Minimum direct gaps of crystals of two elements

Listed are 10 crystals of two elements with their minimum direct gaps, as calculated with revPBE+D3(BJ) in PySCF. Structural relaxation preceded the calculations and was done with PBEsol. Mean atomic masses derive from the formulas, not from the calculations.

| crystal | minimum direct gap (eV) | mean atomic mass (u) |
|---|---|---|
| TeSe5 (P1) | 0.312 | 87.08 |
| CdP4 (P2_1/c) | 0.441 | 47.26 |
| CdTe (zinc blende) | 0.855 | 120.00 |
| GaN (wurtzite) | 1.974 | 41.87 |
| AlAs (zinc blende) | 2.127 | 50.95 |
| ZnS (zinc blende) | 2.298 | 48.72 |
| BP (zinc blende) | 3.460 | 20.89 |
| AlN (wurtzite) | 4.242 | 20.49 |
| SiO2 (P3_221) | 7.185 | 20.03 |
| BN (wurtzite) | 8.311 | 12.41 |

In most cases the mean atomic mass is lower where the minimum direct gap is larger. The tendency does not hold for AlAs and CdP4: the minimum direct gap of AlAs is larger (2.127 eV against 0.441 eV), while its mean atomic mass is higher (50.95 u against 47.26 u). Crystals that contain nitrogen, 3 in number, average a minimum direct gap of 4.842 eV, the others 2.383 eV.